The elastic constant C12 and Poisson's ratio of 12 crystals that contain bismuth are tabulated below. I obtained them from calculations with PBE+D3(BJ), carried out in the unnamed code.

| crystal | C12 (GPa) | Poisson's ratio |
|---|---|---|
| PdBi2 (I4/mmm) | 65 | 0.36 |
| LuBiS2O (P4/nmm) | 64 | 0.32 |
| YBiS2O (P4/nmm) | 64 | 0.31 |
| LaBiTe2O (P4/nmm) | 49 | 0.34 |
| LaBiI2O2 (P4mm) | 33 | 0.24 |
| TiBiO3 (R-3) | 33 | 0.18 |
| BiSbTe2S (R3m) | 26 | 0.25 |
| BiSbSe3 (R3m) | 25 | 0.24 |
| NaBiSe2 (R-3m) | 23 | 0.25 |
| Bi4Te3Se3 (R-3m) | 22 | 0.25 |
| BiSbTe3 (R3m) | 18 | 0.24 |
| BiF5 (I4/m) | 6 | 0.21 |

The Poisson's ratio ranges from 0.18 for TiBiO3 to 0.36 for PdBi2. In general, a higher Poisson's ratio goes with a higher elastic constant C12 in this set, with some exceptions. I find that Bi4Te3Se3 and TiBiO3 break the tendency. Bi4Te3Se3 has the higher Poisson's ratio (0.25 to 0.18), while its elastic constant C12, 22 GPa, is lower than that of TiBiO3, 33 GPa. A further counterexample is NaBiSe2 compared with LaBiI2O2. The Poisson's ratio of NaBiSe2 is higher (0.25 vs. 0.24), while its elastic constant C12 of 23 GPa is lower than the 33 GPa I computed for LaBiI2O2.